We calculated the minimum direct gap and effective hole mass of 17 crystals of three elements with LDA as implemented in CP2K 2026.2, and the table that follows reports the values obtained. As a preliminary step, the crystal structures had been relaxed with PBEsol, and these structures were then used unchanged. The mean atomic mass is included for comparison. It follows from the formula and is not an outcome of the calculations.

| crystal | structure | minimum direct gap (eV) | hole mass (mₑ) | mean atomic mass (u) |
|---|---|---|---|---|
| AlGa5As6 | Cm | 0.36 | 0.062 | 68.8 |
| Ga5As4P | R3m | 0.45 | 0.076 | 67.9 |
| Ga5InP6 | Pmm2 | 1.21 | 0.207 | 54.1 |
| Al3InP4 | Pm | 1.67 | 0.355 | 40.0 |
| Sc4InN5 | Immm | 0.69 | 0.466 | 36.5 |
| Ag3AsS3 | R3c | 1.33 | 0.470 | 70.7 |
| Sc3InN4 | I4/mmm | 0.57 | 0.483 | 38.2 |
| Sc3GaN4 | R-3m | 1.45 | 0.629 | 32.6 |
| Al2GaN3 | Cm | 3.40 | 0.651 | 27.6 |
| Al3InN4 | Pm | 2.19 | 0.705 | 31.5 |
| ScInN2 | R3m | 1.40 | 0.919 | 46.9 |
| KFeSe2 | C2/c | 0.53 | 0.932 | 63.2 |
| Ge2SiN4 | P2_1/m | 3.15 | 1.310 | 32.8 |
| CsRb3Se6 | Cm | 0.82 | 1.376 | 86.3 |
| MgSnO3 | R-3 | 2.73 | 1.884 | 38.2 |
| Si2N2O | Cmc2_1 | 5.80 | 2.174 | 20.0 |
| CaCO3 | R-3c | 5.06 | 2.314 | 20.0 |

Crystals with a larger effective hole mass tend to have a larger minimum direct gap as well, although the trend is not strict. One pair that departs from this trend is KFeSe2 and Al3InP4. Although the effective hole mass of KFeSe2 is larger (0.932 mₑ compared with 0.355 mₑ), its minimum direct gap of 0.53 eV is smaller than the 1.67 eV found for Al3InP4. The effective hole mass of CaCO3, 2.314 mₑ, is the largest in the set, whereas that of AlGa5As6, 0.062 mₑ, is the smallest.